## Electron affinity and ionisation energy of sheets that contain sulfur

We calculate the electron affinity and ionisation energy of 8 sheets that contain sulfur. We use HSE06@PBE and run the calculations in GPAW. The table below shows the results. Before these calculations we relax all structures with PBE+D3(BJ).

```
crystal            form  electron affinity (eV)  ionisation energy (eV)
Re3S4Cl    single layer                     5.0                    7.19
Zr3HfS8    single layer                     4.9                    6.95
GaInSeS    single layer                     4.2                    6.33
HfS2           4 layers                     4.9                    6.85
HfSn2SeS5      2 layers                     5.3                    6.69
SnP2S6     single layer                     4.6                    6.85
In4Te2SeS  single layer                     4.0                    6.10
ReSeS      single layer                     3.7                    5.61
```

The ionisation energy and the electron affinity tend to rise together. A higher ionisation energy usually goes with a larger electron affinity. An exception is Zr3HfS8 against HfSn2SeS5: Zr3HfS8 has the higher ionisation energy of the two (6.95 eV against 6.69 eV), yet its electron affinity of 4.9 eV is smaller than that of HfSn2SeS5 (5.3 eV). HfSn2SeS5 has the largest electron affinity in the table, at 5.3 eV. ReSeS has the smallest, at 3.7 eV. The mean electron affinity is 5.0 eV for the 3 crystals that contain hafnium and 4.3 eV for all others.